Computed volume per atom and lattice parameter b of crystals of space group Cmmm

We run PBEsol+U calculations in VASP 6.6.1 on 17 crystals of space group Cmmm and collect their volume per atom and lattice parameter b in the table below. One column is not a calculated result: the mean atomic mass, which we read off the formula.

| crystal | volume per atom (Å³) | b (Å) | mean atomic mass (u) |
|---|---|---|---|
| TaNbO4 | 11.67 | 6.983 | 56.3 |
| NbMoO4 | 11.34 | 7.009 | 42.1 |
| HfSn3O8 | 12.29 | 6.783 | 55.2 |
| SrEu | 47.75 | 6.479 | 119.8 |
| LuWO4 | 12.51 | 6.851 | 70.5 |
| SrLa | 41.34 | 6.173 | 113.3 |
| Zr3HfO8 | 12.63 | 6.852 | 48.3 |
| GeSnO4 | 10.90 | 6.580 | 42.6 |
| SiGeO4 | 8.71 | 6.145 | 27.5 |
| HfTi3O8 | 11.07 | 6.621 | 37.5 |
| MgCoF4 | 11.19 | 6.586 | 26.5 |
| CaCoF4 | 13.42 | 6.999 | 29.2 |
| LaWO4 | 14.27 | 7.151 | 64.5 |
| ScWO4 | 11.57 | 6.961 | 48.8 |
| CdCoF4 | 13.34 | 6.965 | 41.2 |
| TiGeO4 | 10.20 | 6.472 | 30.7 |
| SrY | 38.12 | 6.023 | 88.3 |

The volume per atom runs from 8.71 Å³ for SiGeO4 up to 47.75 Å³ for SrEu. If we compare any two crystals, the one with the higher mean atomic mass most often has the larger volume per atom as well. Take ScWO4 and CaCoF4. The mean atomic mass of ScWO4 is higher, 48.8 u against 29.2 u, but its volume per atom, 11.57 Å³, is smaller than that of CaCoF4, 13.42 Å³. Group the 3 crystals that contain strontium together, and their mean volume per atom comes to 42.40 Å³. The rest come to 11.79 Å³.